Calculations with PBEsol in Quantum ESPRESSO provided the defect formation energy and density of states near the Fermi level of the 9 point defects in crystals that contain silicon in the table.

```json
[
  {"crystal": "WSiGe", "crystal structure": "I4mm", "defect": "H interstitial, cell of 28 atoms", "defect formation energy (eV)": 1.099, "DOS within 0.4 eV of the Fermi level (states/eV per atom)": 0.193},
  {"crystal": "PdPt7Si7Ge", "crystal structure": "Pm", "defect": "Si vacancy (site 4 of 5), cell of 31 atoms", "defect formation energy (eV)": 1.189, "DOS within 0.4 eV of the Fermi level (states/eV per atom)": 0.239},
  {"crystal": "Co3NiSi8", "crystal structure": "Cmmm", "defect": "Si interstitial, cell of 25 atoms", "defect formation energy (eV)": 3.167, "DOS within 0.4 eV of the Fermi level (states/eV per atom)": 0.244},
  {"crystal": "PdPt3Si4", "crystal structure": "Pm", "defect": "H interstitial, cell of 33 atoms", "defect formation energy (eV)": 1.348, "DOS within 0.4 eV of the Fermi level (states/eV per atom)": 0.263},
  {"crystal": "CoNiSi4", "crystal structure": "Pmmn", "defect": "Si-on-Co antisite, cell of 24 atoms", "defect formation energy (eV)": 3.875, "DOS within 0.4 eV of the Fermi level (states/eV per atom)": 0.310},
  {"crystal": "TaSiAs", "crystal structure": "P4/nmm", "defect": "Si vacancy, cell of 23 atoms", "defect formation energy (eV)": 2.307, "DOS within 0.4 eV of the Fermi level (states/eV per atom)": 0.323},
  {"crystal": "TaSiC2", "crystal structure": "P3m1", "defect": "Si vacancy (site 2 of 3), cell of 35 atoms", "defect formation energy (eV)": 6.105, "DOS within 0.4 eV of the Fermi level (states/eV per atom)": 0.392},
  {"crystal": "Ti3TaSi4", "crystal structure": "Pmmm", "defect": "Ti vacancy (site 3 of 3), cell of 31 atoms", "defect formation energy (eV)": 2.108, "DOS within 0.4 eV of the Fermi level (states/eV per atom)": 0.598},
  {"crystal": "LaFeSi", "crystal structure": "P4/nmm", "defect": "Si vacancy, cell of 23 atoms", "defect formation energy (eV)": 4.165, "DOS within 0.4 eV of the Fermi level (states/eV per atom)": 1.026}
]
```

For most pairs of crystals in the table, the one with the higher density of states near the Fermi level also has the higher defect formation energy. Although the density of states near the Fermi level of the Ti vacancy in Ti3TaSi4 (0.598 states/eV per atom) is higher than that of the Si-on-Co antisite in CoNiSi4 (0.310 states/eV per atom), the defect formation energy of the Ti vacancy in Ti3TaSi4 (2.108 eV) is lower than that of the Si-on-Co antisite in CoNiSi4 (3.875 eV).

Defect energies are for the neutral charge state and for exchange of atoms with the elements in their pure form.